**Crystals that contain bismuth, calculated shear modulus and elastic constant C44**

The shear modulus and elastic constant C44 shown here for 9 crystals that contain bismuth are calculated values. CP2K was used, with PBE+D3 as the method. The mean atomic mass is not a calculated result but follows from the formula.

| crystal | shear modulus (GPa) | C44 (GPa) | mean atomic mass (u) |
|---|---|---|---|
| BiTe (P-3m1) | 23.73 | 31.97 | 168 |
| Bi2Se3 (R-3m) | 21.47 | 21.82 | 131 |
| LaBi3 (Cu3Au type) | 9.37 | 23.84 | 191 |
| Ca4BiAs (I4mm) | 27.59 | 24.61 | 74 |
| Lu2BiAs (R-3m) | 43.16 | 60.94 | 158 |
| AlInBi2 (R3m) | 18.13 | 16.41 | 140 |
| BiSbTe2Se (R3m) | 17.27 | 14.41 | 133 |
| BiSb3S6 (R3m) | 22.33 | 19.53 | 77 |
| GaBi (zinc blende) | 21.28 | 28.17 | 139 |

The highest shear modulus in the table is found for Lu2BiAs (43.16 GPa), the lowest for LaBi3 (9.37 GPa). In general, the shear modulus is higher where the elastic constant C44 is higher. This does not hold for every pair. LaBi3 has a higher elastic constant C44 than AlInBi2 (23.84 GPa against 16.41 GPa), but a lower shear modulus (9.37 GPa against 18.13 GPa). Another exception is given by GaBi and BiSb3S6. The higher elastic constant C44 is found for GaBi (28.17 GPa against 19.53 GPa), but its shear modulus of 21.28 GPa is lower than the 22.33 GPa of BiSb3S6.